## Calculated band gaps for crystals that contain bromine

The table lists 10 crystals that contain bromine together with their band gaps, as calculated with LDA in GPAW 26.7.0. All geometries come from an earlier relaxation with PBE+D3(BJ). Unlike the other columns, the mean atomic mass comes straight from the formula rather than from the calculations.

```
crystal,structure,band gap (eV),mean atomic mass (u)
AlCuBrN,R3m,0.000,46.11
Y2BBr2N,Cm,0.000,60.41
SrZrBr2O2,P4mm,1.953,61.77
NaGa2AgBr8,Amm2,2.485,75.79
Be4I5Br3,P1,4.121,75.86
ReMoP2Br2,P-6m2,0.000,83.99
Na2Tl2Br2O,I4/mmm,0.529,90.08
LaBr2,P6_3/mmc,0.000,99.57
BiSBr,Pnma,1.726,106.98
Hg2PBr,R3m,0.000,128.01
```

Across these crystals, the band gap does not follow the mean atomic mass in any obvious direction.